For 17 crystals that contain hafnium, the volume per atom and formation energy were calculated with PBE. The calculations were run in VASP, and the results are collected in the table below. Unlike the other columns, the mean atomic mass comes from the formula alone.

```
crystal       structure  mean atomic mass (u)  volume per atom (Å³)  formation energy (eV/atom)
Zr3Hf2VN6          P3m1                  63.8                  11.4                      -1.529
Zr2HfSnS8          C2/m                  61.3                  24.1                      -1.207
HfZnCu2O4         P-3m1                  54.4                  13.0                      -1.449
Hf10CoBi4Sb        I422                 175.1                  21.9                      -0.205
ZrHf3C3N           Pmmm                  84.6                  12.5                      -1.232
Hf2TiTaSi4         Pmm2                  87.3                  16.5                      -0.396
HfAl3Ni12        P4/mmm                  60.2                  11.6                      -0.456
Zr2Hf2In5Ni2       P2/m                 111.9                  20.4                      -0.333
Hf4Al2CN          P-3m1                  99.2                  16.2                      -0.912
ZrHfCN            P-6m2                  73.9                  12.4                      -1.234
Hf3Ta2WN6           P-6                  97.1                  11.9                      -1.201
Hf3Ti4N7           Immm                  58.9                  10.6                      -1.729
Hf2TaC3            Immm                  95.7                  12.0                      -0.928
HfTiTaAl9          Fmm2                  54.2                  16.4                      -0.371
HfCo2P12           C2/c                  44.5                  15.4                      -0.427
Hf2Ta5C7         I4/mmm                  96.1                  11.6                      -0.759
Hf3Ti5N8          P-4m2                  55.4                  10.5                      -1.725
```

A larger volume per atom usually goes together with a higher formation energy in this table. The tendency does not hold for Zr2HfSnS8 and HfCo2P12: Zr2HfSnS8 has the larger volume per atom, 24.1 Å³ against 15.4 Å³, but a lower formation energy, -1.207 eV/atom against -0.427 eV/atom. The formation energy ranges from -1.729 eV/atom for Hf3Ti4N7 to -0.205 eV/atom for Hf10CoBi4Sb.